# Young's modulus and refractive index for a set of crystals of space group Pm

For this exercise we computed the Young's modulus and refractive index of 19 crystals of space group Pm with PBEsol, using the unnamed plane-wave code, and collected the results in the following table. The mean atomic mass is included for comparison. It follows from the formula rather than from any calculation.

```
crystal       mean atomic mass (u)  Young's modulus (GPa)  long-wavelength refractive index
SiC3N4                       15.02                  473.0                              2.42
HfSi7C8                      29.45                  313.4                              2.93
ZrSi7C8                      23.99                  297.1                              3.02
Si5SnN8                      26.51                  227.1                              2.16
Si2SnN4                      32.99                  187.2                              2.29
YAl2GaN4                     33.58                  169.9                              2.41
Ge5SnN8                      42.42                  169.3                              2.35
SiGeSnN4                     39.35                  164.8                              2.33
TaNbV2O10                    38.27                  127.5                              2.38
Al7GaP8                      31.65                  114.7                              2.94
Al3Ga2InP6                   43.42                  113.5                              3.08
Y2ScGaN4                     43.56                  107.5                              2.66
Y2Au2SO3                     81.48                   61.1                              2.54
Bi4IBr3O4                   105.54                   49.0                              2.67
Ca4Cl5F3                     32.88                   35.7                              1.76
Mg3CdTe4                     86.97                   31.6                              2.49
WMoSn2O10                    48.37                   29.1                              1.98
CsRb3Pb4Br12                108.85                   18.8                              2.03
ScBr2Cl                      60.05                   16.1                              1.91
```

On the whole, the Young's modulus falls as the mean atomic mass rises: where the mean atomic mass is higher, the Young's modulus is usually lower. You can see an exception in Ge5SnN8 and Ca4Cl5F3: Ge5SnN8 has the higher mean atomic mass of the two, 42.42 u compared with 32.88 u, and still its Young's modulus (169.3 GPa) is higher than that of Ca4Cl5F3 (35.7 GPa). A mean Young's modulus of 361.2 GPa is found for the 3 crystals that contain carbon, against 101.4 GPa for all the others.

Whether all of these crystals can be made is not something these calculations reveal, and some exist only on paper.